Crystals that contain lanthanum, calculated density and mean nearest-neighbour distance

For 8 crystals that contain lanthanum, the density and mean nearest-neighbour distance given below were calculated with PBEsol, using Quantum ESPRESSO.

```json
[
  {"crystal": "LaAl6 (P4/nbm)", "density (g/cm³)": 3.54, "mean nearest-neighbour distance (Å)": 2.67},
  {"crystal": "LaMg (CsCl type)", "density (g/cm³)": 4.53, "mean nearest-neighbour distance (Å)": 3.39},
  {"crystal": "LaB3C3 (R3m)", "density (g/cm³)": 5.02, "mean nearest-neighbour distance (Å)": 1.68},
  {"crystal": "LaBe (CsCl type)", "density (g/cm³)": 5.48, "mean nearest-neighbour distance (Å)": 3.08},
  {"crystal": "La2SO6 (C2/c)", "density (g/cm³)": 5.55, "mean nearest-neighbour distance (Å)": 1.88},
  {"crystal": "La2TeSO (I-4m2)", "density (g/cm³)": 5.90, "mean nearest-neighbour distance (Å)": 2.80},
  {"crystal": "LaSbTe (P4/nmm)", "density (g/cm³)": 7.16, "mean nearest-neighbour distance (Å)": 3.17},
  {"crystal": "La4ZrHf2O12 (R-3)", "density (g/cm³)": 7.76, "mean nearest-neighbour distance (Å)": 2.14}
]
```

In this table the mean nearest-neighbour distance and the density show no clear relation. The largest and smallest values of the mean nearest-neighbour distance are those of LaMg (3.39 Å) and LaB3C3 (1.68 Å).